## Calculated maximum gap near the Fermi level and maximum atomic spin moment of point defects in crystals that contain oxygen

The table below lists the maximum gap near the Fermi level and maximum atomic spin moment of 7 point defects in crystals that contain oxygen, which we calculate with LDA in CP2K 2026.2. A relaxation with PBE+D3(BJ) provides the crystal structures used here.

| crystal | crystal structure | defect | max. gap near the Fermi level (eV) | max. spin moment of an atom (μB) |
|---|---|---|---|---|
| NaBH8O7 | P-1 | H vacancy (site 2 of 8), cell of 33 atoms | 3.31 | 0.57 |
| AlInO3 | R3m | 8.33% N | 1.60 | 0.58 |
| CrO3 | Ama2 | Cl-doped, cell of 32 atoms | 1.07 | 0.96 |
| Ge2CO2 | I-4m2 | N-doped, −0.5% biaxial strain in the (001) plane, cell of 25 atoms | 0.78 | 0.87 |
| HgO | Pnma | N-doped, cell of 32 atoms | 0.43 | 0.80 |
| V2O5 | Pmmn | 10% N | 0.42 | 0.82 |
| CdH2O2 | P-3m1 | 25% Ag | 0.38 | 0.42 |

The maximum gap near the Fermi level ranges from 0.38 eV for CdH2O2 with 25% Ag to 3.31 eV for the H vacancy in NaBH8O7. The table shows no clear relation between the maximum gap near the Fermi level and the maximum atomic spin moment.